This table gathers bulk modulus, mean nearest-neighbour distance, minimum direct gap and formation energy for 7 crystals that contain cadmium. All of them came from PBE+D3 calculations run in SIESTA.

| crystal | structure | bulk modulus (GPa) | mean nearest-neighbour distance (Å) | minimum direct gap (eV) | formation energy (eV/atom) |
|---|---|---|---|---|---|
| Na6CdI8 | Fm-3m | 15.5 | 3.1224 | 2.528 | -1.509 |
| Na6CdBr8 | Fm-3m | 18.2 | 2.9017 | 3.451 | -1.769 |
| CaCdCl4 | C2/m | 21.1 | 2.6917 | 3.741 | -1.956 |
| Cd2HgTe3 | P3m1 | 37.1 | 2.8458 | 0.201 | -0.287 |
| Cd4TeSe3 | P-43m | 48.6 | 2.6681 | 0.615 | -0.482 |
| Mg2CdHg2S5 | I-4m2 | 59.3 | 2.5029 | 1.117 | -0.906 |
| CdSnO3 | R32 | 139.7 | 2.1495 | 0.389 | -1.449 |

The highest bulk modulus belonged to CdSnO3 (139.7 GPa), the lowest to Na6CdI8 (15.5 GPa). The mean nearest-neighbour distance and the bulk modulus tended to move in opposite directions in this table. A counterexample came from Cd2HgTe3 and CaCdCl4: with 2.8458 Å the mean nearest-neighbour distance of Cd2HgTe3 was larger than the 2.6917 Å of CaCdCl4, but its bulk modulus of 37.1 GPa was higher than 21.1 GPa.